Below are the distance to the site's neighbours, maximum atomic spin moment and change in volume per atom of 8 point defects in crystals that contain gadolinium. All values come from calculations with PBEsol in the unnamed plane-wave code.

```
crystal    crystal structure                      defect  mean distance to neighbours (Å)  max. spin moment of an atom (μB)  change in volume (%)
Gd2BiO2               I4/mmm                       10% F                           2.3666                             6.825                 -1.11
GdY5                    Amm2                      25% Sc                           3.4939                             7.294                 -0.99
CsGdCdTe3               Cmcm  Sb-doped, cell of 36 atoms                           2.9990                             6.906                 -0.38
Gd2O3                   Ia-3   Y-doped, cell of 40 atoms                           2.2795                             6.785                 -0.30
GdSb               rock salt                    12.5% Mg                           3.1904                             6.984                  0.35
Gd2SeO2                P-3m1                     8.33% F                           2.4135                             6.746                  0.83
GdO              zinc blende  La-doped, cell of 32 atoms                           2.3923                             6.800                  0.98
GdTaO4                  C2/c                     6.25% F                           2.0792                             6.780                  1.53
```

Of the crystals in the table, GdY5 with 25% Sc has the largest maximum atomic spin moment (7.294 μB) and Gd2SeO2 with 8.33% F has the smallest maximum atomic spin moment (6.746 μB). The maximum atomic spin moment mostly follows the distance to the site's neighbours: crystals with a larger distance to the site's neighbours generally show a larger maximum atomic spin moment. The trend does not hold for Gd2SeO2 with 8.33% F and Gd2BiO2 with 10% F. Although Gd2SeO2 with 8.33% F has the larger distance to the site's neighbours, 2.4135 Å compared with 2.3666 Å, its maximum atomic spin moment of 6.746 μB is smaller than that of Gd2BiO2 with 10% F, 6.825 μB.